For 9 crystals that contain manganese, the mean nearest-neighbour distance and density were calculated with PET-OMat-S using UPET 0.3.1, and the results are collected below. Mean atomic masses follow directly from the formulas and are not calculation results.

| crystal | structure | mean atomic mass (u) | mean nearest-neighbour distance (Å) | density (g/cm³) |
|---|---|---|---|---|
| MnPtSb | P4_2/mmc | 123.93 | 2.72 | 10.0 |
| Mn3Fe3Sn2 | P4mm | 71.22 | 2.68 | 8.4 |
| MnZn3 | Cu3Au type | 62.77 | 2.63 | 8.1 |
| Mn2GaNiN | P4/mmm | 50.46 | 2.05 | 7.6 |
| VMn2 | CdI2 type | 53.61 | 2.43 | 7.6 |
| Mn2Sb | P4/nmm | 77.21 | 2.71 | 7.6 |
| MnNi2Si | P4_2/mmc | 50.10 | 2.42 | 7.2 |
| Mn5Si2 | R-3m | 47.27 | 2.41 | 7.1 |
| Mg3MnO4 | Pm-3m | 23.98 | 2.17 | 3.9 |

MnPtSb has the largest mean nearest-neighbour distance (2.72 Å) and Mn2GaNiN the smallest mean nearest-neighbour distance (2.05 Å). In most cases, the higher the mean atomic mass, the larger the mean nearest-neighbour distance. Mn2GaNiN runs against this trend: its mean atomic mass is higher than that of Mn5Si2 (50.46 u against 47.27 u), yet its mean nearest-neighbour distance is smaller (2.05 Å against 2.41 Å).